The degree of spin polarisation near the Fermi level, maximum atomic spin moment and density of states near the Fermi level of 7 crystals that contain vanadium were calculated with PBE in Quantum ESPRESSO, and the results are collected in the following table. All values refer to crystal structures that had been relaxed with PBE+D3(BJ) in an earlier step.

```
crystal     structure  degree of spin polarisation (%)  max. spin moment of an atom (μB)  DOS within 0.2 eV of the Fermi level (states/eV per atom)
VSeS            P-6m2                            24.38                              0.63                                                        0.5
VSnTe4           P2/m                            28.09                              1.22                                                        0.7
VSn2Te3Se3       P3m1                            40.94                              1.51                                                        0.6
VSnS4            P2/m                            63.29                              0.82                                                        0.5
VSe2        CdI2 type                             0.79                              0.62                                                        0.5
Hf2VTe3Se3       P3m1                            48.05                              1.34                                                        0.4
VTeS            P-3m1                            15.17                              0.49                                                        0.6
```

Degree of spin polarisation near the Fermi level and maximum atomic spin moment are positively correlated in this set: crystals whose degree of spin polarisation near the Fermi level is higher mostly have a larger maximum atomic spin moment. One exception concerns VSnS4 and VSn2Te3Se3. The degree of spin polarisation near the Fermi level is higher for VSnS4 (63.29 %) than for VSn2Te3Se3 (40.94 %), whereas the maximum atomic spin moment is smaller for VSnS4 (0.82 μB) than for VSn2Te3Se3 (1.51 μB). With 63.29 %, VSnS4 has the highest degree of spin polarisation near the Fermi level of all entries, whereas the degree of spin polarisation near the Fermi level of VSe2, 0.79 %, is the lowest.